For 12 crystals that contain manganese, the bulk modulus and maximum zone-centre phonon frequency without LO shift were calculated with MEAM in LAMMPS. The results are listed in the table below. The mean atomic mass follows from the formula of each crystal and therefore does not depend on the calculations.

\begin{tabular}{lrrrr}
\hline
crystal & structure & mean atomic mass (u) & bulk modulus (GPa) & max. phonon at Γ, no LO shift (cm⁻¹) \\
\hline
MnFeNi & I4mm & 56.5 & 161 & 244.79 \\
MnFe5Co & Cm & 56.2 & 175 & 293.67 \\
MnFe2Co4Ni5 & Pmm2 & 58.0 & 196 & 295.82 \\
MnCo2Ni & Pmma & 57.9 & 190 & 283.47 \\
Mn3Co3Ni4 & P4mm & 57.6 & 178 & 287.79 \\
Mn3Co2Ni7 & Pmmm & 57.8 & 179 & 308.39 \\
MnFe2Co8Ni & Cmm2 & 58.1 & 198 & 284.55 \\
MnCo3 & Pmmm & 57.9 & 187 & 245.77 \\
MnCo3 & P4/mmm & 57.9 & 187 & 248.45 \\
MnCo2Ni & P4mm & 57.9 & 187 & 294.39 \\
MnFe2Ni5 & C222 & 57.5 & 174 & 289.72 \\
MnFe4Ni11 & Cm & 57.7 & 178 & 296.88 \\
\hline
\end{tabular}

The maximum zone-centre phonon frequency without LO shift ranges from 244.79 cm⁻¹ for MnFeNi to 308.39 cm⁻¹ for Mn3Co2Ni7. Knowing the bulk modulus of a crystal in this table does not allow a useful estimate of its maximum zone-centre phonon frequency without LO shift. Among the 9 crystals that contain nickel, the maximum zone-centre phonon frequency without LO shift averages 287.31 cm⁻¹, and among the others it averages 262.63 cm⁻¹.